### Distance to the site's neighbours and change in volume per atom of point defects in crystals that contain germanium

Here we give the distance to the site's neighbours and change in volume per atom of 14 point defects in crystals that contain germanium. The values come from PET-OMAD-S calculations in UPET 0.3.1.

```json
[
  {"crystal": "Si5Ge4C", "crystal structure": "I-4m2", "defect": "10% Ga", "mean distance to neighbours (Å)": 2.39, "change in volume (%)": 0.5},
  {"crystal": "Si4Ge3Sn2C3", "crystal structure": "P3m1", "defect": "11.1% N", "mean distance to neighbours (Å)": 1.83, "change in volume (%)": 0.2},
  {"crystal": "Ge2TeS", "crystal structure": "Pm", "defect": "12.5% P", "mean distance to neighbours (Å)": 2.48, "change in volume (%)": -0.9},
  {"crystal": "Ni6Pt2Si3Ge", "crystal structure": "Pm", "defect": "As-doped, cell of 24 atoms", "mean distance to neighbours (Å)": 2.59, "change in volume (%)": 1.9},
  {"crystal": "Si5Ge", "crystal structure": "P3m1", "defect": "Al-doped, cell of 36 atoms", "mean distance to neighbours (Å)": 2.42, "change in volume (%)": 0.6},
  {"crystal": "Ti4Si3Ge", "crystal structure": "Cmmm", "defect": "25% Sc", "mean distance to neighbours (Å)": 2.82, "change in volume (%)": 4.0},
  {"crystal": "LaIrGe3", "crystal structure": "I4mm", "defect": "In-doped, cell of 25 atoms", "mean distance to neighbours (Å)": 2.59, "change in volume (%)": 1.6},
  {"crystal": "Si3Ge5Sn2", "crystal structure": "Imm2", "defect": "20% P", "mean distance to neighbours (Å)": 2.32, "change in volume (%)": -3.1},
  {"crystal": "Ga4GeO8", "crystal structure": "C2/m", "defect": "Al-doped, cell of 26 atoms", "mean distance to neighbours (Å)": 1.93, "change in volume (%)": -1.4},
  {"crystal": "Si5Ge4Sn", "crystal structure": "Imm2", "defect": "Sb-doped, cell of 50 atoms", "mean distance to neighbours (Å)": 2.63, "change in volume (%)": 1.1},
  {"crystal": "SiGeSn2", "crystal structure": "P3m1", "defect": "Al-doped, cell of 32 atoms", "mean distance to neighbours (Å)": 2.58, "change in volume (%)": 0.1},
  {"crystal": "Si7GeSn2", "crystal structure": "Cm", "defect": "14.3% B", "mean distance to neighbours (Å)": 2.15, "change in volume (%)": -8.5},
  {"crystal": "Si3Ge5", "crystal structure": "P-43m", "defect": "8.33% Ga", "mean distance to neighbours (Å)": 2.42, "change in volume (%)": 0.4},
  {"crystal": "GeSn", "crystal structure": "zinc blende", "defect": "12.5% Al", "mean distance to neighbours (Å)": 2.50, "change in volume (%)": -2.6}
]
```

- The change in volume per atom is largest for Ti4Si3Ge with 25% Sc (4.0 %) and smallest for Si7GeSn2 with 14.3% B (-8.5 %).
- In most cases, a crystal with a larger change in volume per atom also has a larger distance to the site's neighbours. This is a tendency, not a law.
- Compare Si5Ge4C with 10% Ga and GeSn with 12.5% Al: change in volume per atom 0.5 % and -2.6 %, distance to the site's neighbours 2.39 Å and 2.50 Å. Here the crystal with the larger change in volume per atom has the smaller distance to the site's neighbours, against the trend.
- Of the crystals here, 6 contain tin. For them the mean change in volume per atom is -2.1 %, against 0.8 % for the others.